Density, formation energy and volume per atom for a set of crystals of space group R-3 that contain gold

We calculated density, formation energy and volume per atom for 9 crystals of space group R-3 that contain gold. The method was r2SCAN, and the program was the unnamed code. The mean atomic mass comes directly from the formula, not from the calculations.

```
crystal	density (g/cm³)	formation energy (eV/atom)	volume per atom (Å³)	mean atomic mass (u)
La3Au4	11.10	-0.908	25.735	172.09
CuAg3Au2Sn6	9.20	-0.009	22.450	124.45
Y3Au4	11.20	-0.951	22.342	150.66
CuAg4AuSn6	8.71	0.057	22.323	117.02
CuAu5Sn6	10.93	-0.106	22.294	146.72
NiAu5Sn6	11.10	-0.135	21.883	146.32
Zr3Au4	12.86	-0.561	19.580	151.65
Hf3Au4	16.42	-0.487	19.117	189.05
Ni5AuSn6	9.30	-0.195	17.888	100.22
```

The formation energy and the density tend to move in opposite directions. Hf3Au4 and La3Au4 go against the tendency. The formation energy is higher for Hf3Au4, at -0.487 eV/atom against -0.908 eV/atom. Its density is still higher, at 16.42 g/cm³ against 11.10 g/cm³. The mean formation energy is -0.078 eV/atom among the 5 crystals that contain tin. It is -0.727 eV/atom among the others.